## Mean nearest-neighbour distance and density for a set of crystals of space group Imm2

Below are the mean nearest-neighbour distance and density for 6 crystals of space group Imm2, calculated with LDA as implemented in SIESTA. The mean atomic mass column comes straight from the chemical formula rather than from the calculations.

\begin{tabular}{lrrr}
\hline
crystal & mean nearest-neighbour distance (Å) & density (g/cm³) & mean atomic mass (u) \\
\hline
TiVP2 & 2.39 & 4.8 & 40.19 \\
MgZn2O3 & 1.95 & 4.9 & 33.84 \\
Al2In6Sb2As5P & 2.54 & 5.2 & 87.00 \\
Ga3In2Sb3P2 & 2.48 & 5.4 & 86.60 \\
In2Te3 & 2.77 & 5.9 & 122.49 \\
CuAuSn2 & 2.62 & 10.4 & 124.48 \\
\hline
\end{tabular}

CuAuSn2 has the highest density in the table at 10.4 g/cm³, while TiVP2 has the lowest at 4.8 g/cm³. Crystals with a higher mean atomic mass tend to have a higher density as well, though the trend is not strict. One pair that goes against the trend is TiVP2 and MgZn2O3. The mean atomic mass is 40.19 u for TiVP2 and 33.84 u for MgZn2O3, while the density is 4.8 g/cm³ and 4.9 g/cm³, so the density of TiVP2 is lower despite its higher mean atomic mass. For In2Te3 and CuAuSn2 the mean atomic mass is practically the same (122.49 u and 124.48 u), whereas the density comes out at 5.9 g/cm³ and 10.4 g/cm³ respectively.

With LDA, volumes usually come out slightly smaller than measured, so the densities are slightly too high.